**Electronic permittivity, shear modulus and bulk modulus in crystals of space group Pm-3m from calculations**

The table below gives the electronic permittivity, shear modulus and bulk modulus for 10 crystals of space group Pm-3m. All numbers come from PBEsol calculations run in Quantum ESPRESSO 7.5.

```
crystal	electronic relative permittivity	shear modulus (GPa)	bulk modulus (GPa)
Rb4IBr3	2.653	6.40	13
CsK3Br4	2.626	7.16	15
Cs3RbF4	2.357	11.30	26
LiAg3Br4	5.767	11.85	47
Cs3LiF4	2.337	11.85	28
Li3AgBr4	4.293	15.38	35
BaCd3F8	2.804	20.92	92
Li4H3Cl	3.754	30.26	34
Sr4Se3S	5.266	30.46	47
Mg3PCl3	4.638	37.36	56
```

- Among these crystals, the electronic permittivity is highest for LiAg3Br4, with 5.767. It is lowest for Cs3LiF4, with 2.337.
- Most crystals with a higher bulk modulus also show a higher electronic permittivity. This does not have to hold for every pair.
- Comparing Cs3LiF4 and Rb4IBr3 shows an exception. The bulk modulus is higher for Cs3LiF4 (28 GPa) than for Rb4IBr3 (13 GPa). The electronic permittivity, however, is lower for Cs3LiF4 (2.337) than for Rb4IBr3 (2.653).
- The mean electronic permittivity differs between two groups. It is 2.440 for the 3 crystals that contain caesium. It is 4.168 for the others.